**Computed density of states near the Fermi level and change in volume per atom of point defects in crystals that contain germanium**

The following table gives the density of states near the Fermi level and change in volume per atom for 20 point defects in crystals that contain germanium. These values come from r2SCAN calculations carried out in VASP.

| crystal | crystal structure | defect | DOS within 0.4 eV of the Fermi level (states/eV per atom) | change in volume (%) |
|---|---|---|---|---|
| Ti2GeC | P6_3/mmc | 25% Si | 0.509 | 5.14 |
| GeSnPb2 | R3m | 25% Sb | 0.229 | 3.48 |
| Ti4Si3Ge | Fmmm | 16.7% As | 0.550 | 3.14 |
| Si4GeSn2C5 | Pm | Bi-doped, cell of 24 atoms | 0.128 | 1.97 |
| Ru2SiGe | P4/mmm | 25% As | 0.227 | 1.81 |
| Ti2Ta2Si3Ge | Pm | In-doped, cell of 32 atoms | 0.556 | 1.48 |
| GePb | zinc blende | 12.5% Bi | 0.187 | 1.23 |
| Si2GeC | P3m1 | 25% B | 0.131 | 1.16 |
| Ge | diamond | 3.12% As | 0.178 | 0.95 |
| SiGeSn2 | P3m1 | 6.25% Bi | 0.169 | 0.88 |
| Si5Ge3Sn3C5 | Pm | 10% B | 0.104 | 0.59 |
| LaPd2Ge2 | I4/mmm | 25% Ga | 0.585 | 0.36 |
| Mo3Ge | Pm-3n | Ga-doped, cell of 32 atoms | 0.478 | 0.02 |
| SrPd2Ge2 | I4/mmm | 10% As | 0.507 | 0.00 |
| NbGeC2 | P3m1 | 8.33% Ta | 0.302 | -0.03 |
| Si5Ge3Sn2 | R3m | 16.7% Sb | 0.200 | -0.08 |
| PdPt3Si2Ge2 | Pm | 25% Al | 0.230 | -0.96 |
| Si3Ge3SnC | Pmm2 | In-doped, cell of 32 atoms | 0.128 | -1.32 |
| Ni4Si3Ge | R3 | 12.5% Fe | 0.328 | -1.40 |
| LaIrGe3 | I4mm | 16.7% Si | 0.292 | -1.46 |

Ordering the crystals by density of states near the Fermi level does not produce a recognizable trend in the change in volume per atom. The highest density of states near the Fermi level in the set belongs to LaPd2Ge2 with 25% Ga, at 0.585 states/eV per atom, while Si5Ge3Sn3C5 with 10% B has the lowest density of states near the Fermi level, at 0.104 states/eV per atom.

Ti2GeC with 25% Si and SrPd2Ge2 with 10% As are close in density of states near the Fermi level (0.509 states/eV per atom versus 0.507 states/eV per atom) but differ clearly in change in volume per atom (5.14 % versus 0.00 %). Separating the 3 crystals that contain titanium from the rest gives a mean density of states near the Fermi level of 0.538 states/eV per atom for this group and 0.259 states/eV per atom for the remainder.